Below are the elastic constant C11, elastic constant C13 and density for 8 crystals that contain gallium. I obtained every value from LDA calculations run in CP2K.

```
crystal    structure  C11 (GPa)  C13 (GPa)  density (g/cm³)
Ga2PN          P-4m2      243.5       97.1             5.06
AlGa3P4        P-4m2      172.5       64.4             3.78
AlGa2As2N       P3m1      142.3       51.2             5.08
Ga2SbP         P-4m2      133.0       48.5             5.16
AlGa2As3        P3m1      142.0       35.5             4.87
GaAlSb2         P3m1      104.1       25.4             5.03
Ga2TeSe          R3m       89.4       13.3             5.46
GaTe        P6_3/mmc       80.6       10.3             5.58
```

As far as I can see, the elastic constant C11 tends to follow the elastic constant C13: where the elastic constant C13 is higher, the elastic constant C11 is usually higher too. The trend does not hold for Ga2SbP and AlGa2As3. Although the elastic constant C13 of Ga2SbP is higher (48.5 GPa compared with 35.5 GPa), its elastic constant C11 of 133.0 GPa is lower than the 142.0 GPa of AlGa2As3.

The mean elastic constant C13 differs between the two groups, at 70.0 GPa for the 3 crystals that contain phosphorus and 27.1 GPa for all others. Among these results, GaTe has the lowest elastic constant C13 (10.3 GPa) and Ga2PN the highest elastic constant C13 (97.1 GPa).